The table lists 14 crystals that contain titanium together with their volume per atom, minimum optical phonon frequency and maximum zone-centre phonon frequency without LO shift, as calculated with r2SCAN+D3(BJ) in the unnamed code.

```
crystal	volume per atom (Å³)	min. optical phonon at Γ (cm⁻¹)	max. phonon at Γ, no LO shift (cm⁻¹)
BaSrTi2O6 (P4mm)	12.3	-83	775.20
ZrTiS4 (P-3m1)	20.9	33	374.12
BaTiO3 (P4mm)	12.8	-121	541.03
Ti3Te5Se (R3)	26.3	90	277.58
HfTiTe6 (Pm)	28.1	35	256.41
SrTiO3 (R3c)	11.8	23	847.21
TiTe2 (R3m)	27.6	74	274.87
TiAlRu2 (P4/mmm)	13.7	162	378.14
Ti2AlCuO6 (R3)	9.7	90	735.84
TiS2 (R3m)	19.2	128	385.91
CaTiO3 (R3c)	11.2	95	841.73
TiO2 (P4_2/mnm)	10.3	87	820.98
Ti3SeS5 (R3)	19.6	99	373.23
TiZnF6 (R-3)	12.4	120	653.96
```

Where the maximum zone-centre phonon frequency without LO shift is higher, the volume per atom is usually smaller. SrTiO3 and Ti2AlCuO6 go against this. The maximum zone-centre phonon frequency without LO shift of SrTiO3 is higher (847.21 cm⁻¹ versus 735.84 cm⁻¹), but its volume per atom, 11.8 Å³, is larger than the 9.7 Å³ of Ti2AlCuO6. Averaged over the 3 crystals that contain tellurium, the volume per atom is 27.3 Å³. The other crystals average 14.0 Å³.

A quick reading guide for the phonon table: negative values mark imaginary frequencies. Where one appears, the structure is not stable in this form.